The table below lists the lattice parameter a and shear modulus of 6 crystals of space group Pm that contain oxygen, all of which were calculated with rigid-ion Morse in LAMMPS 22 Jul 2025.

| crystal | a (Å) | shear modulus (GPa) |
|---|---|---|
| TiSi2GeO8 | 4.3637 | 133.9 |
| ZrGeSn2O8 | 4.6878 | 122.0 |
| Mg3ZnSn2O8 | 5.0477 | 56.7 |
| Li4MgZnSiGeO8 | 4.9328 | 39.0 |
| Mg3CoO4 | 5.0898 | 29.9 |
| CaZn3O4 | 5.2385 | 19.0 |

In most cases, the crystals with a larger lattice parameter a are the ones whose shear modulus is lower, so the two properties tend to change in opposite directions. Not all crystals fit this pattern, as the case of Mg3ZnSn2O8 and Li4MgZnSiGeO8 shows: the lattice parameter a of Mg3ZnSn2O8 is larger (5.0477 Å against 4.9328 Å), while its shear modulus is higher (56.7 GPa against 39.0 GPa). Taking only the 3 crystals that contain germanium, the mean shear modulus is 98.3 GPa, while for the remaining crystals it is 35.2 GPa. It should be kept in mind that calculations of this kind do not show whether all of these crystals can actually be made, and some of them exist only on paper.